Calculated maximum atomic spin moment and density of states near the Fermi level of crystals of space group I4/mmm

For 6 crystals of space group I4/mmm, the maximum atomic spin moment and density of states near the Fermi level were calculated with PBE in FLEUR and are given in the table. Structure relaxation had been done separately with PBEsol.

| crystal | max. spin moment of an atom (μB) | DOS within 0.2 eV of the Fermi level (states/eV per atom) |
|---|---|---|
| Pr2CuO4 | 1.7 | 2.76 |
| Ni2Cu2Ir | 0.5 | 1.40 |
| Ni | 0.6 | 1.35 |
| BaMn2P2 | 1.4 | 0.60 |
| SrFe2Bi2 | 2.5 | 0.50 |
| Gd2BiO2 | 6.9 | 0.14 |

In general, the maximum atomic spin moment is smaller where the density of states near the Fermi level is higher. Pr2CuO4 has a higher density of states near the Fermi level than Ni, 2.76 states/eV per atom against 1.35 states/eV per atom. Its maximum atomic spin moment is nevertheless larger, 1.7 μB against 0.6 μB. The density of states near the Fermi level ranges from 0.14 states/eV per atom for Gd2BiO2 to 2.76 states/eV per atom for Pr2CuO4.